## How crystals of space group P4/nmm that contain oxygen compare in density and lattice parameter a

Here we compare 12 crystals of space group P4/nmm that contain oxygen by their density and lattice parameter a. Every value comes from a PET-MAD-S 1.6+D3(BJ) calculation in UPET.

| crystal | density (g/cm³) | a (Å) |
|---|---|---|
| LiHO | 1.607 | 3.49 |
| LaClO | 5.476 | 4.07 |
| LaIO | 6.082 | 4.11 |
| ZnSnO2 | 6.201 | 3.85 |
| LaOF | 6.220 | 3.91 |
| CdSnO2 | 6.859 | 4.00 |
| Bi2S2O | 7.642 | 3.95 |
| SnPbO2 | 7.675 | 3.89 |
| BiClO | 7.780 | 3.89 |
| BiIO | 8.092 | 3.99 |
| BiBrO | 8.120 | 3.93 |
| PbO | 8.932 | 3.98 |

LaIO has the largest lattice parameter a in the table, 4.11 Å, while LiHO has the smallest, 3.49 Å. This set of crystals reveals no clear connection between the density and the lattice parameter a. Among the crystals, 3 contain lanthanum. Their mean lattice parameter a is 4.03 Å, against 3.89 Å for all the others. Swapping one element for its heavier neighbour in the same group raises the lattice parameter a each time: BiClO 3.89 Å, BiBrO 3.93 Å, BiIO 3.99 Å.